The table lists the gap between filled and empty levels and maximum atomic spin moment of 8 point defects in crystals that contain gold, which we calculate with PBE in GPAW.

| crystal | crystal structure | defect | gap between filled and empty levels (eV) | max. spin moment of an atom (μB) |
|---|---|---|---|---|
| KAuCl4 | P2_1/c | Zn-doped, cell of 24 atoms | 0.09 | 0.1 |
| KNa2AuO2 | Pnnm | K vacancy, cell of 23 atoms | 0.00 | 0.1 |
| CsAuBr3 | I4/mmm | Au vacancy (4-fold site), cell of 29 atoms | 0.00 | 0.2 |
| NaAuF4 | I4/mcm | Mg-doped, cell of 24 atoms | 0.00 | 0.2 |
| KAuF4 | I4/mcm | F vacancy, cell of 23 atoms | 0.81 | 0.5 |
| Na5AuSO2 | P4/mmm | Pb-doped, cell of 36 atoms | 0.40 | 0.1 |
| CrAuO2 | R-3m | Cr vacancy, cell of 27 atoms | 0.00 | 2.4 |
| LiAuS | Fddd | S-on-Au antisite, cell of 24 atoms | 0.02 | 0.2 |

For these crystals, knowing the maximum atomic spin moment tells us little about the gap between filled and empty levels.